# Results for crystals of three elements: bulk modulus and Poisson's ratio

Below are the bulk modulus and Poisson's ratio of 16 crystals of three elements. None of these values is measured: each was calculated with PBE, using VASP.

| crystal | structure | bulk modulus (GPa) | Poisson's ratio |
|---|---|---|---|
| B3P2N | P3m1 | 189.7 | 0.1961 |
| Ce3ZrO8 | Pm-3m | 187.7 | 0.3228 |
| SrTaO3 | cubic perovskite | 183.6 | 0.3079 |
| Al2NiRh | P4/mmm | 175.6 | 0.3064 |
| YScN2 | P4/mmm | 173.7 | 0.1954 |
| MgGeO3 | R-3 | 166.2 | 0.2616 |
| MgSnO3 | cubic perovskite | 153.9 | 0.3043 |
| TiVSi2 | Pmmm | 146.9 | 0.3279 |
| TiFeTe | half-Heusler | 144.9 | 0.2818 |
| LaOF | P4/nmm | 104.9 | 0.3057 |
| Mg8Si3Ge | Pm-3m | 53.6 | 0.1721 |
| Li2ClF | P4/mmm | 41.3 | 0.2355 |
| Ag2BrCl | P4/mmm | 40.4 | 0.4081 |
| GaIn2Sb3 | Imm2 | 39.1 | 0.2652 |
| BaLi2Se2 | I4/mmm | 37.5 | 0.2593 |
| CsPbCl3 | cubic perovskite | 22.1 | 0.3140 |

The highest bulk modulus here is that of B3P2N, 189.7 GPa, and the lowest is found for CsPbCl3, 22.1 GPa. No clear trend links the bulk modulus to the Poisson's ratio in these results. For the 3 crystals that contain chlorine, the mean bulk modulus comes to 34.6 GPa. For all other crystals it is 135.2 GPa.